I used SIESTA with LDA to calculate the band gap, ionisation energy and electron affinity of 13 films that contain gallium. The table collects the results. All calculations start from structures that I relaxed earlier with PBEsol.

```
crystal,crystal structure,film,band gap (eV),ionisation energy (eV),electron affinity (eV)
AlGa4As3P2(100),I-4m2,5.9 Å,0.2,5.320,5.1
Ga2AsP(11-20),R3m,5.9 Å,0.2,5.271,5.0
Al3Ga2As3P2(010),Cm,5.9 Å,0.3,5.428,5.1
Al2GaAs2P(11-20),P3m1,5.9 Å,0.3,5.463,5.2
GaSb(110),zinc blende,13.0 Å,0.4,4.567,4.1
AlGa2In2P5(11-20),R3m,6.0 Å,0.5,5.436,5.0
Ga3In2Sb5(11-20),R3m,8.9 Å,0.6,4.662,4.0
Al4GaSb5(11-20),R3m,8.7 Å,0.7,4.850,4.2
Ga4InAs5(100),I-4,18.2 Å,0.8,5.054,4.2
Ga3In2P5(11-20),R3m,7.9 Å,1.2,5.416,4.2
GaInSbN(11-20),P3m1,3.9 Å,1.4,5.020,3.6
AlGa4P5(11-20),R3m,3.8 Å,1.8,5.668,3.8
LiGaS2(100),Pmn2_1,5.7 Å,2.1,6.205,4.1
```

In this table the largest electron affinity belongs to Al2GaAs2P(11-20), with 5.2 eV, and the smallest electron affinity to GaInSbN(11-20), with 3.6 eV. Crystals with a larger electron affinity mostly have a smaller band gap. One deviation concerns Ga3In2P5(11-20) and Ga3In2Sb5(11-20): with 4.2 eV against 4.0 eV, Ga3In2P5(11-20) has the larger electron affinity, yet its band gap, 1.2 eV, is larger than the 0.6 eV of Ga3In2Sb5(11-20).